The data set covers 7 crystals of space group Cmmm. Their densities of states near the Fermi level are computed values, from LAK calculations run in VASP. Before these calculations, all geometries had been optimised using r2SCAN. Unlike the other columns, the mean atomic mass comes straight from the composition and involves no calculation of the crystal.

| crystal | DOS within 0.2 eV of the Fermi level (states/eV per atom) | mean atomic mass (u) |
|---|---|---|
| ZrMoS4 | 0.793 | 53 |
| MgCdSn2S4 | 0.106 | 63 |
| TaSeO | 0.401 | 92 |
| TaSO | 0.421 | 76 |
| SrNi2O3 | 0.299 | 42 |
| TaTeO | 0.533 | 108 |
| HfTiSe4 | 0.066 | 90 |

Within this table, mean atomic mass and density of states near the Fermi level show no clear relationship. The series TaSO 0.421 states/eV per atom, TaSeO 0.401 states/eV per atom, TaTeO 0.533 states/eV per atom replaces one element by the next member of its group each time, yet the density of states near the Fermi level shows no steady trend.